Calculated densities of states near the Fermi level of crystals that contain copper

This table brings together 9 crystals that contain copper and reports their densities of states near the Fermi level, which we compute with r2SCAN+D3(BJ) in VASP 6.6.1. All calculations start from structures that r2SCAN had already relaxed. Unlike the other columns, the mean atomic mass needs no calculation, since the formula fixes it.

```
crystal     structure  DOS within 0.2 eV of the Fermi level (states/eV per atom)  mean atomic mass (u)
Mg3Cu3P4        P-43m                                                       0.50                  38.7
CuPbTe2        P4/mmm                                                       0.63                 131.5
Cu2GeSe3         Imm2                                                       0.13                  72.8
ZnCuTeS           R3m                                                       0.58                  72.1
Ga2Cu          P4/mmm                                                       0.24                  67.7
In2CuAu4Sn       Pmm2                                                       0.33                 150.0
Al3Cu2          P-3m1                                                       0.22                  41.6
Zn3CuO4            Cm                                                       0.52                  40.5
CuAg2Sn          Pmmn                                                       0.27                  99.5
```

The density of states near the Fermi level and the mean atomic mass show no clear relation in this table. Of all entries, CuPbTe2 shows the highest density of states near the Fermi level (0.63 states/eV per atom), while Cu2GeSe3 shows the lowest (0.13 states/eV per atom).